## Lattice parameter a and static permittivity across crystals of space group P3_221 that contain oxygen, as calculated

The lattice parameter a and static permittivity shown for these 9 crystals of space group P3_221 that contain oxygen are calculated values, obtained with PBEsol in VASP.

| crystal | a (Å) | static relative permittivity |
|---|---|---|
| SnO2 | 5.23 | 8.5 |
| CO2 | 4.03 | 8.4 |
| TiO2 | 5.71 | 8.1 |
| AlNO4 | 4.41 | 7.9 |
| GeO2 | 4.99 | 6.4 |
| AlAsO4 | 5.05 | 5.3 |
| SiO2 | 4.96 | 4.6 |
| AlPO4 | 4.99 | 4.6 |
| HfO2 | 6.12 | 4.4 |

Knowing the static permittivity of a crystal here says little about its lattice parameter a. CO2 has the smallest lattice parameter a in the set, 4.03 Å, while that of HfO2 is the largest, at 6.12 Å.